The band gap and mean nearest-neighbour distance reported here for 6 sheets that contain sulfur are calculated values. I obtained them with PBE, as implemented in VASP, and list them in the table.

| crystal | band gap (eV) | mean nearest-neighbour distance (Å) |
|---|---|---|
| Sn4Se5S3 | 0.822 | 2.66 |
| Mo2Te2SeS | 1.160 | 2.55 |
| Ge3TeSe3S2 | 0.000 | 2.52 |
| Ta4MoS10 | 0.000 | 2.46 |
| ReMo2SeS5 | 0.000 | 2.41 |
| Ga6SeS5 | 2.201 | 2.37 |

The mean nearest-neighbour distances and band gaps in the table do not vary together in any evident manner.